**Table of lattice parameter a and maximum zone-centre phonon frequency without LO shift for crystals of space group Fm-3m that contain selenium**

Here you find calculated lattice parameter a and maximum zone-centre phonon frequency without LO shift for 9 crystals of space group Fm-3m that contain selenium. The method is MACE-MPA-0, and the program is MACE 0.3.16. The mean atomic mass is taken from the formula. It is not a result of the calculations.

| crystal | a (Å) | mean atomic mass (u) | max. phonon at Γ, no LO shift (cm⁻¹) |
|---|---|---|---|
| Ba2ZnSeO6 | 8.112 | 51.50 | 558.5 |
| La2TiFeSe6 | 9.722 | 85.54 | 259.6 |
| La2ScFeSe6 | 9.833 | 85.24 | 288.4 |
| La2TiCuSe6 | 9.845 | 86.31 | 251.9 |
| Ba2AlOsSe6 | 10.125 | 96.57 | 202.7 |
| Sr2MgReSe6 | 10.164 | 85.96 | 255.2 |
| ScTaPb2Se6 | 10.238 | 111.41 | 261.5 |
| Ba2ZrTiSe6 | 10.339 | 88.76 | 245.5 |
| Ba2ScNbSe6 | 10.400 | 88.63 | 235.2 |

The lattice parameter a is largest for Ba2ScNbSe6 (10.400 Å) and smallest for Ba2ZnSeO6 (8.112 Å). As a rule, a higher mean atomic mass comes with a larger lattice parameter a. There may be exceptions. Take Ba2AlOsSe6 and Ba2ScNbSe6. The mean atomic mass of Ba2AlOsSe6 is higher (96.57 u vs. 88.63 u), but its lattice parameter a is smaller (10.125 Å vs. 10.400 Å). This goes against the trend.